Below are the longitudinal speed of sound, transverse speed of sound, density and bulk modulus of 13 crystals of space group R-3, all calculated with MACE-MPA-0 using MACE 0.3.16.

```
crystal        longitudinal speed of sound (km/s)  transverse speed of sound (km/s)  density (g/cm³)  bulk modulus (GPa)
ZnPbCl6                                       3.0                              1.75              3.8                19.1
AlInB2O6                                      8.3                              4.65              4.6               182.0
Cd4SiGeSn2O12                                 6.2                              3.32              7.2               172.5
Na2TaNbO6                                     6.0                              3.06              5.6               133.6
ZnSnCl6                                       3.3                              1.97              3.3                18.9
HfZnO3                                        4.8                              1.74              8.2               153.1
Li2TaNbO6                                     6.8                              4.06              5.8               141.3
Ge                                            4.4                              2.37              5.6                65.8
Sc3InO6                                       7.5                              4.03              4.7               164.2
TaAg2AsO6                                     5.9                              3.13              8.2               181.0
Pd3PtSe8                                      3.7                              1.80              7.8                72.2
TeSO6                                         7.5                              4.85              5.4               136.0
ZnGeCl6                                       3.3                              1.81              3.1                19.7
```

Of the crystals in the table, TeSO6 has the highest transverse speed of sound, at 4.85 km/s, and HfZnO3 has the lowest transverse speed of sound, at 1.74 km/s. Where the longitudinal speed of sound is higher, the transverse speed of sound is mostly higher too. HfZnO3 does not follow this: its longitudinal speed of sound is higher than that of ZnSnCl6 (4.8 km/s against 3.3 km/s), yet its transverse speed of sound is lower (1.74 km/s against 1.97 km/s). The 8 crystals that contain oxygen have a mean transverse speed of sound of 3.60 km/s, the others a mean of 1.94 km/s.